Surface energy and minimum direct gap for a set of films that contain tellurium

We calculated surface energy and minimum direct gap for 8 films that contain tellurium with PBE. VASP was used for all runs. The results are listed below.

\begin{tabular}{lrrrr}
\hline
crystal & crystal structure & film & surface energy (J/m²) & minimum direct gap (eV) \\
\hline
Hg2TeSe(11-20) & R3m & 9.1 Å & 0.09 & 0.63 \\
Pb3Te2Se(10-10) & P-3m1 & 15.8 Å & 0.30 & 0.66 \\
CdHg2Te2S(11-20) & P3m1 & 6.8 Å & 0.14 & 1.03 \\
SrCaTeS(11-20) & R3m & 6.6 Å & 0.67 & 1.31 \\
Mg2ZnHgTe4(11-20) & R3m & 6.9 Å & 0.24 & 1.58 \\
In2Sb2Te5Se(010) & Cm & 4.3 Å & 0.07 & 1.66 \\
AlCuTe2(110) & I-42d & 4.3 Å & 0.27 & 1.88 \\
Mg3Te2Se(10-10) & P6\_3mc & 11.7 Å & 0.29 & 2.14 \\
\hline
\end{tabular}

We find no clear trend of the minimum direct gap with the surface energy in this set. Of the crystals listed, 3 contain mercury. Their mean surface energy is 0.16 J/m², against 0.32 J/m² for the others.